For 10 crystals with the half-Heusler structure I computed the density and elastic constant C12 with SevenNet-l3i5+D3(BJ) in SevenNet. The table gives the results.

| crystal | density (g/cm³) | C12 (GPa) |
|---|---|---|
| YPdSb | 7.57 | 69.0 |
| YNiSb | 7.19 | 72.0 |
| YPtSb | 9.61 | 82.2 |
| NbRhPb | 11.03 | 115.6 |
| HfRhBi | 12.63 | 122.1 |
| ScPdAs | 6.56 | 124.1 |
| ScPdP | 5.53 | 127.3 |
| HfRhP | 10.14 | 146.2 |
| NbRhGe | 8.52 | 164.2 |
| NbRhSi | 7.46 | 196.7 |

Of all entries, HfRhBi shows the highest density, at 12.63 g/cm³, while the lowest density belongs to ScPdP, at 5.53 g/cm³. The density and the elastic constant C12 do not appear to be related in any clear way here. The mean density is 6.55 g/cm³ for the 3 crystals that contain palladium and 9.51 g/cm³ for the remaining ones.